Calculations with PET-MAD-S 1.6 in UPET give the elastic constant C11, minimum optical phonon frequency, shear modulus and mean nearest-neighbour distance of 11 crystals that contain titanium. The table collects the results.

\begin{tabular}{lrrrrr}
\hline
crystal & structure & C11 (GPa) & min. optical phonon at Γ (cm⁻¹) & shear modulus (GPa) & mean nearest-neighbour distance (Å) \\
\hline
Na2TiCrO6 & P4/mmm & 367.42 & -460.39 & 101.1 & 1.988 \\
TiNbCN & P3m1 & 457.54 & 73.08 & 133.2 & 2.204 \\
HfTi3P3C & R3m & 273.22 & 104.49 & 93.8 & 2.408 \\
Ti6NbN7 & R-3m & 435.97 & 95.97 & 145.4 & 2.123 \\
HfTiN2 & R3m & 296.46 & 136.55 & 76.8 & 2.027 \\
Ti2V2WC5 & R3m & 470.44 & 74.06 & 170.5 & 2.124 \\
TiTlCuN2 & P-4m2 & 163.04 & 66.17 & 32.0 & 2.184 \\
TiZnCu2Se4 & I-42m & 82.53 & 63.01 & 18.2 & 2.417 \\
HfTiC2 & P4/mmm & 457.39 & 204.65 & 176.6 & 2.250 \\
Ti3W2MoSi3 & I4mm & 257.97 & 66.27 & 69.2 & 2.639 \\
HfTi3C4 & P4/mmm & 461.62 & 135.65 & 174.4 & 2.161 \\
\hline
\end{tabular}

On the whole, the elastic constant C11 is higher where the shear modulus is higher. This is a tendency, not a law. Compare HfTiC2 and Ti2V2WC5. The shear modulus of HfTiC2 is higher, at 176.6 GPa against 170.5 GPa. Yet its elastic constant C11 is lower: 457.39 GPa against 470.44 GPa.

Some frequencies in the table are listed as negative. These are imaginary frequencies by convention. They show that the structure is not stable in this form.